Data for films that contain tin: density of states near the Fermi level and work function

Calculations with HSE06 in the unnamed code were performed for 12 films that contain tin, and the resulting density of states near the Fermi level and work function are collected in the table below. All calculations were performed on structures previously relaxed with r2SCAN.

| crystal | crystal structure | film | DOS within 0.2 eV of the Fermi level (states/eV per atom) | work function (eV) |
|---|---|---|---|---|
| Cu3Sn(001) | Pmmn | 14.3 Å | 0.269 | 4.55 |
| Cu2SnTe3(100) | Imm2 | 8.6 Å | 0.313 | 5.30 |
| AgSnBi(10-11) | R-3m | 11.5 Å | 0.330 | 4.42 |
| FeSn(10-11) | P6/mmm | 5.2 Å | 0.345 | 4.60 |
| NiPdSn4(101) | P4/mmm | 7.3 Å | 0.373 | 4.47 |
| TaSn2(101) | I4/mcm | 10.8 Å | 0.417 | 4.34 |
| CaRu4Sn6(001) | I-42m | 14.7 Å | 0.447 | 4.62 |
| ZrHfSn(10-10) | P-62m | 20.0 Å | 0.477 | 3.83 |
| RuSn2(100) | I4/mcm | 12.7 Å | 0.517 | 4.31 |
| Nb4Sn3(101) | I4/mmm | 10.6 Å | 0.537 | 3.63 |
| Cu2Sn3(0001) | P6_3/mmc | 6.3 Å | 0.540 | 4.05 |
| Ti3Sn(10-10) | P6_3/mmc | 10.1 Å | 0.948 | 4.41 |

The work function ranges from 3.63 eV for Nb4Sn3(101) to 5.30 eV for Cu2SnTe3(100). As a rule, the crystals with the higher density of states near the Fermi level are those with the smaller work function. This does not hold for CaRu4Sn6(001) and AgSnBi(10-11). The density of states near the Fermi level of CaRu4Sn6(001) is higher (0.447 states/eV per atom against 0.330 states/eV per atom), but its work function is larger (4.62 eV against 4.42 eV).